**Density of states near the Fermi level and maximum atomic spin moment for a set of films that contain cobalt**

The table below lists the density of states near the Fermi level and maximum atomic spin moment of 8 films that contain cobalt. All values were calculated with PBE in Quantum ESPRESSO 7.5.

```
crystal,crystal structure,film,DOS within 0.2 eV of the Fermi level (states/eV per atom),max. spin moment of an atom (μB)
CoPd(11-20),R-3m,6.7 Å,1.359,2.07
CoRh(11-20),WC type,4.0 Å,1.331,2.09
Co2Rh3Re5(110),–,"10 Å, Co at the surface",1.292,1.06
Fe3Co5W2(010),–,"10 Å, W at the surface",1.202,2.71
Zr2Al3Co3(100),–,"8 Å, Co at the surface",1.034,1.03
Co3Cu2(001),Immm,12.6 Å,1.011,1.74
Co3W(0001),P6_3/mmc,8.2 Å,0.999,0.75
HfCoSi(110),–,"8 Å, Co at the surface",0.759,0.00
```

The maximum atomic spin moment spans a range from 0.00 μB for HfCoSi(110) up to 2.71 μB for Fe3Co5W2(010), which mark the smallest and largest values in the set. Crystals with a larger maximum atomic spin moment tend to have a higher density of states near the Fermi level as well, though the trend has exceptions. There are exceptions, Fe3Co5W2(010) among them. Its maximum atomic spin moment (2.71 μB) is larger than that of CoPd(11-20) (2.07 μB), while its density of states near the Fermi level (1.202 states/eV per atom) is lower than that of CoPd(11-20) (1.359 states/eV per atom).